For 19 crystals that contain copper, we calculated the maximum atomic spin moments using PBE as implemented in GPAW, and the results are collected here. The geometries used here come from earlier relaxations with PBEsol. The mean atomic mass comes from the formula alone and needs no calculation.

```
crystal      structure  mean atomic mass (u)  max. spin moment of an atom (μB)
Al3CoCu2        P4/mmm                  44.5                               0.5
Al4CdCuO8        F-43m                  29.4                               0.6
GaCoCu2        Heusler                  63.9                               0.7
Na2CuF4         P2_1/c                  26.5                               0.7
KVCuN2           P-4m2                  36.3                               0.8
Co3Cu3Sn2         Pmm2                  75.6                               1.0
Co3Cu2AgSn2       Pmm2                  81.1                               1.3
CoCuAg2           Pmm2                  84.6                               1.6
Co2NiCu         I4/mmm                  60.0                               1.7
Co6Cu5Ru3         P3m1                  69.6                               1.7
Co3Cu4Pt          P3m1                  78.3                               1.7
Co2Cu           I4/mcm                  60.5                               1.7
CoCuPt            P3m1                 105.9                               1.8
Mn9Cu3CN2        P-3m1                  48.3                               1.9
FeCu            P4/mmm                  59.7                               2.4
Fe2Co2Ni7Cu      P-4m2                  58.7                               2.6
HfCrCuSe4         P2/m                  87.1                               2.7
MnCu3N          P4/mmm                  51.9                               2.9
MnCuO2             P-1                  37.6                               3.4
```

We find no clear connection between the mean atomic mass and the maximum atomic spin moment in this set.